### Effective hole mass, band gap and volume per atom of crystals that contain aluminium

Listed below are 9 crystals that contain aluminium together with their effective hole mass, band gap and volume per atom. All values were obtained from PBE calculations performed in the unnamed plane-wave code. Measured band gaps are usually larger than those obtained with PBE.

| crystal | structure | hole mass (mₑ) | band gap (eV) | volume per atom (Å³) |
|---|---|---|---|---|
| Al4Bi2O9 | Pbam | 2.17 | 2.842 | 12.355 |
| AlGa3P4 | Amm2 | 0.23 | 1.551 | 20.877 |
| Sc3Al2N5 | I4/mmm | 0.33 | 0.346 | 10.420 |
| Al3In3Sb2As3P | P31m | 0.10 | 0.336 | 27.967 |
| Al2GaAs2P | Cm | 0.22 | 1.480 | 22.627 |
| YScAl2O6 | P4/mmm | 0.71 | 1.793 | 9.960 |
| Al5Sb2As3 | R3m | 0.21 | 0.504 | 26.075 |
| AlGa3In4O12 | R3 | 3.03 | 1.740 | 11.246 |
| AlBAsN | P3m1 | 0.32 | 0.377 | 12.593 |

In general, a larger effective hole mass is accompanied by a larger band gap, with some exceptions. The tendency does not hold for Sc3Al2N5 and Al2GaAs2P. Although the effective hole mass of Sc3Al2N5 is larger (0.33 mₑ compared with 0.22 mₑ), its band gap, 0.346 eV, is smaller than that of Al2GaAs2P, 1.480 eV. Averaged over the 3 crystals that contain oxygen, the band gap is 2.125 eV, while the remaining crystals average 0.766 eV. Al4Bi2O9 shows the largest band gap in the set, 2.842 eV, while Al3In3Sb2As3P shows the smallest, 0.336 eV.